We calculated the mean nearest-neighbour distance and formation energy of 8 crystals of space group R-3m with PBE, using CP2K, and collected the results in the table. The mean atomic mass column needs no calculation of the crystal. The formula fixes it.

```
crystal     mean atomic mass (u)  mean nearest-neighbour distance (Å)  formation energy (eV/atom)
ScHfH4                      37.9                                2.024                      -0.621
HfTiC2                      62.6                                2.225                      -0.956
TiNb4C2N3                   48.6                                2.205                      -0.913
Ca2IN                       55.3                                2.712                      -1.223
AuPd4                      124.5                                2.799                      -0.010
CrW4                       157.5                                2.691                       0.066
Ta2Nb2WSi5                  87.2                                2.546                      -0.004
Pb4TeSe3                   149.2                                3.132                      -0.527
```

In most cases a crystal with a higher mean atomic mass than another also has a larger mean nearest-neighbour distance. Not every pair follows this. For CrW4 and AuPd4 the mean atomic mass is 157.5 u and 124.5 u, and the mean nearest-neighbour distance is 2.691 Å and 2.799 Å, so CrW4 has the higher mean atomic mass but the smaller mean nearest-neighbour distance. Ta2Nb2WSi5 is another exception: its mean atomic mass is higher than that of Ca2IN (87.2 u against 55.3 u), yet its mean nearest-neighbour distance is smaller (2.546 Å against 2.712 Å).